Here are 8 crystals of two elements with their maximum atomic spin moment and formation energy. These values come from PBEsol calculations run in VASP 6.6.1. The mean atomic mass column needs no calculation at all, since the formula fixes it.

```json
[
  {"crystal": "AuRh3 (Cu3Au type)", "max. spin moment of an atom (μB)": 0.0, "formation energy (eV/atom)": 0.20, "mean atomic mass (u)": 126.4},
  {"crystal": "TiTe (zinc blende)", "max. spin moment of an atom (μB)": 1.6, "formation energy (eV/atom)": -0.07, "mean atomic mass (u)": 87.7},
  {"crystal": "Cu2Ru (antifluorite)", "max. spin moment of an atom (μB)": 1.3, "formation energy (eV/atom)": 1.00, "mean atomic mass (u)": 76.1},
  {"crystal": "Fe2Pd (Immm)", "max. spin moment of an atom (μB)": 2.7, "formation energy (eV/atom)": 0.06, "mean atomic mass (u)": 72.7},
  {"crystal": "FeCo4 (I4/mmm)", "max. spin moment of an atom (μB)": 2.4, "formation energy (eV/atom)": 0.03, "mean atomic mass (u)": 58.3},
  {"crystal": "FeNi4 (C2/m)", "max. spin moment of an atom (μB)": 2.6, "formation energy (eV/atom)": -0.03, "mean atomic mass (u)": 58.1},
  {"crystal": "CrCl2 (Pnn2)", "max. spin moment of an atom (μB)": 3.5, "formation energy (eV/atom)": -0.92, "mean atomic mass (u)": 41.0},
  {"crystal": "Cr2F5 (C2/c)", "max. spin moment of an atom (μB)": 3.6, "formation energy (eV/atom)": -2.41, "mean atomic mass (u)": 28.4}
]
```

There is a general tendency for the maximum atomic spin moment to be smaller when the mean atomic mass is higher, but it is a tendency, not a strict rule. TiTe and Cu2Ru go against the trend. The mean atomic mass is higher for TiTe (87.7 u versus 76.1 u), but the maximum atomic spin moment of TiTe (1.6 μB) is larger than that of Cu2Ru (1.3 μB). If you sort by maximum atomic spin moment, Cr2F5 comes out on top with 3.6 μB and AuRh3 at the bottom with 0.0 μB.